Log entry, crystals of space group P6_3/mmc: mean nearest-neighbour distance and density

For this entry we calculated the mean nearest-neighbour distance and density of 9 crystals of space group P6_3/mmc, using PET-OMat-S as implemented in UPET 0.3.1. Keep in mind that the mean atomic mass is fixed by the formula and is not an output of the calculations.

```
crystal  mean nearest-neighbour distance (Å)  mean atomic mass (u)  density (g/cm³)
Na2CO3                                 1.701                 17.66            2.301
GaN                                    1.924                 41.87            5.982
Ta4AlC3                                2.281                 98.35           12.654
Mo2AlN                                 2.312                 58.22            7.522
Cr3Ge                                  2.473                 57.15            7.724
MnIr3                                  2.654                157.90           19.019
LiZn3                                  2.699                 50.77            5.866
ScHfSi                                 2.780                 83.84            7.490
Ba3BiN                                 2.957                127.00            5.887
```

No crystal in the table has a density above that of MnIr3 (19.019 g/cm³) or below that of Na2CO3 (2.301 g/cm³). On the whole, the mean atomic mass goes up as the density goes up. Expect some exceptions. Take Cr3Ge (density 7.724 g/cm³, mean atomic mass 57.15 u) and Ba3BiN (density 5.887 g/cm³, mean atomic mass 127.00 u). The first has the higher density, but its mean atomic mass is lower, which goes against the trend. The volume per atom of Ba3BiN is 35.82 Å³, against 12.29 Å³ for Cr3Ge. That is why Ba3BiN is the less dense of the two even though its atoms are heavier, as density is mean atomic mass divided by volume per atom.